### Crystals of three elements and their density of states near the Fermi level and Fermi velocity

I ran rev-vdW-DF2 calculations in VASP for 8 crystals of three elements. The table gives their density of states near the Fermi level and Fermi velocity. I took structures that had already been relaxed with PBE+D3(BJ). Unlike the other columns, the mean atomic mass is fixed by the formula.

| crystal | structure | mean atomic mass (u) | DOS within 0.2 eV of the Fermi level (states/eV per atom) | mean Fermi velocity (×10⁵ m/s) |
|---|---|---|---|---|
| CuSbSe2 | P4mm | 85.81 | 0.241 | 9.173 |
| AlAgTe2 | Amm2 | 97.51 | 0.241 | 9.087 |
| ZrTeSe | P3m1 | 99.27 | 0.262 | 4.242 |
| ReSeS | R3m | 99.08 | 0.685 | 3.549 |
| TaAsI | P3m1 | 127.59 | 0.695 | 4.044 |
| TaSbI | P3m1 | 143.20 | 0.723 | 4.147 |
| TaBiI | P3m1 | 172.28 | 0.741 | 3.912 |
| NbSeS | R3m | 67.98 | 0.893 | 2.308 |

Density of states near the Fermi level and Fermi velocity mostly move in opposite directions. Where the density of states near the Fermi level is higher, the Fermi velocity is usually lower. Against this, TaSbI has a higher density of states near the Fermi level than ReSeS (0.723 states/eV per atom against 0.685 states/eV per atom). Its Fermi velocity, 4.147 ×10⁵ m/s, is higher than that of ReSeS, 3.549 ×10⁵ m/s.